Calculated formation energy and lattice parameter a of crystals of space group P3m1 that contain nitrogen

Calculations with rev-vdW-DF2 in Quantum ESPRESSO give the formation energy and lattice parameter a of the 7 crystals of space group P3m1 that contain nitrogen listed in the table below. The mean atomic mass in the table is not a result of the calculations. It follows directly from the formula.

<table>
<tr><th>crystal</th><th>mean atomic mass (u)</th><th>formation energy (eV/atom)</th><th>a (Å)</th></tr>
<tr><td>Al4In2SbN5</td><td>44.11</td><td>-0.864</td><td>3.206</td></tr>
<tr><td>Al2B4Sb3N3</td><td>42.04</td><td>0.422</td><td>3.043</td></tr>
<tr><td>Ga3B3Sb2N4</td><td>45.10</td><td>0.371</td><td>2.933</td></tr>
<tr><td>AlInB2N4</td><td>27.43</td><td>-0.042</td><td>2.907</td></tr>
<tr><td>YAlB2N4</td><td>24.19</td><td>-0.440</td><td>2.904</td></tr>
<tr><td>Ga3B3AsN5</td><td>32.21</td><td>-0.454</td><td>2.816</td></tr>
<tr><td>Al2GaB3N6</td><td>20.01</td><td>-0.442</td><td>2.810</td></tr>
</table>

Of all the crystals in the table, Al4In2SbN5 has the largest lattice parameter a, 3.206 Å, and Al2GaB3N6 the smallest, 2.810 Å. On the whole, the mean atomic mass is higher where the lattice parameter a is larger. This is a tendency, not a strict law. One departure from the rule is found in Al4In2SbN5, whose lattice parameter a of 3.206 Å is larger than the 2.933 Å of Ga3B3Sb2N4, while its mean atomic mass of 44.11 u is lower than the 45.10 u of Ga3B3Sb2N4. Taking the 3 crystals that contain antimony on their own, we find a mean lattice parameter a of 3.061 Å. For the remaining crystals the mean is 2.859 Å.